### Lattice parameter a and band gap for a set of crystals of space group Pm that contain oxygen

Below are the calculated lattice parameter a and band gap of 9 crystals of space group Pm that contain oxygen. All values were obtained with WC in SIESTA 5.4.2.

\begin{tabular}{lrr}
\hline
crystal & a (Å) & band gap (eV) \\
\hline
Mg2GeSn5O8 & 4.30 & 0.71 \\
Mg2Ge3Sn3O8 & 4.30 & 0.89 \\
Hf2TiSiO8 & 4.58 & 1.93 \\
TiV2WO8 & 4.63 & 0.00 \\
Hf2SiSnO8 & 4.63 & 2.52 \\
ZrHfNb2O8 & 5.36 & 0.00 \\
Mg3Zn5O8 & 5.49 & 1.59 \\
ZrHfTi2O8 & 5.98 & 2.86 \\
Mg2ZnCd5O8 & 6.01 & 0.23 \\
\hline
\end{tabular}

Averaged over the 4 crystals that contain hafnium, the band gap is 1.83 eV, against 0.68 eV for the rest. Within this set, the lattice parameter a does not follow the band gap in any clear way.